The table below gives the maximum zone-centre phonon frequency without LO shift and volume per atom of 10 crystals of space group Cmmm. I calculated all values with MACE-MPA-0 in MACE 0.3.16.

| crystal | max. phonon at Γ, no LO shift (cm⁻¹) | volume per atom (Å³) |
|---|---|---|
| NbSiO4 | 823.56 | 10.10 |
| ErWO4 | 764.29 | 13.35 |
| Si2GeSnO8 | 870.11 | 9.54 |
| NbW | 207.58 | 17.01 |
| La2YTaO7 | 695.66 | 15.03 |
| Ca3ZrSn2O9 | 800.86 | 13.83 |
| Ta2AlGa | 259.38 | 16.65 |
| CoPt3Si8 | 334.22 | 15.54 |
| Ca3ZnO4 | 490.72 | 13.13 |
| HfWN | 467.64 | 14.03 |

The maximum zone-centre phonon frequency without LO shift ranges from 207.58 cm⁻¹ for NbW to 870.11 cm⁻¹ for Si2GeSnO8. Crystals with a higher maximum zone-centre phonon frequency without LO shift mostly have a smaller volume per atom. Ca3ZrSn2O9 does not fit this tendency: its maximum zone-centre phonon frequency without LO shift is higher than that of Ca3ZnO4 (800.86 cm⁻¹ against 490.72 cm⁻¹), yet its volume per atom is larger (13.83 Å³ against 13.13 Å³). The 6 crystals that contain oxygen have a mean maximum zone-centre phonon frequency without LO shift of 740.87 cm⁻¹, and the others one of 317.20 cm⁻¹.